Results for crystals of space group I-4m2 that contain phosphorus: lattice parameter a and minimum optical phonon frequency

For each of 15 crystals of space group I-4m2 that contain phosphorus, the table gives the lattice parameter a and minimum optical phonon frequency as calculated with PBEsol in the unnamed code.

| crystal | a (Å) | min. optical phonon at Γ (cm⁻¹) |
|---|---|---|
| Al3Ga2P5 | 3.86 | 77.81 |
| Ga2CuPS2 | 3.77 | 77.35 |
| AlGa4P5 | 3.85 | 76.09 |
| Ga2CuPSe2 | 3.89 | 59.86 |
| Y2CuPSe2 | 4.32 | 20.29 |
| In5Sb2P3 | 4.34 | 33.76 |
| Al2In3P5 | 4.04 | 55.57 |
| Ga3As2P | 3.95 | 71.88 |
| CaZnNiP2 | 3.86 | 69.42 |
| AlGa2In2P5 | 3.97 | 57.54 |
| Ga2InP3 | 3.94 | 71.94 |
| GaIn2Sb2P | 4.36 | 42.78 |
| Al2InAs2P | 4.06 | 62.33 |
| Al2CuPSe2 | 3.89 | 64.09 |
| GaIn2As2P | 4.15 | 56.72 |

Of the crystals in the table, Al3Ga2P5 has the highest minimum optical phonon frequency, at 77.81 cm⁻¹, and Y2CuPSe2 has the lowest minimum optical phonon frequency, at 20.29 cm⁻¹. Crystals with a higher minimum optical phonon frequency mostly have a smaller lattice parameter a. Ga3As2P does not follow this: its minimum optical phonon frequency is higher than that of Ga2CuPSe2 (71.88 cm⁻¹ against 59.86 cm⁻¹), yet its lattice parameter a is larger (3.95 Å against 3.89 Å). Comparing Ga2InP3 with CaZnNiP2 gives another exception, since for Ga2InP3 a higher minimum optical phonon frequency (71.94 cm⁻¹ against 69.42 cm⁻¹) comes together with a lattice parameter a that is larger (3.94 Å against 3.86 Å). Averaged over the 9 crystals that contain gallium, the minimum optical phonon frequency is 65.77 cm⁻¹. For the rest it is 50.91 cm⁻¹.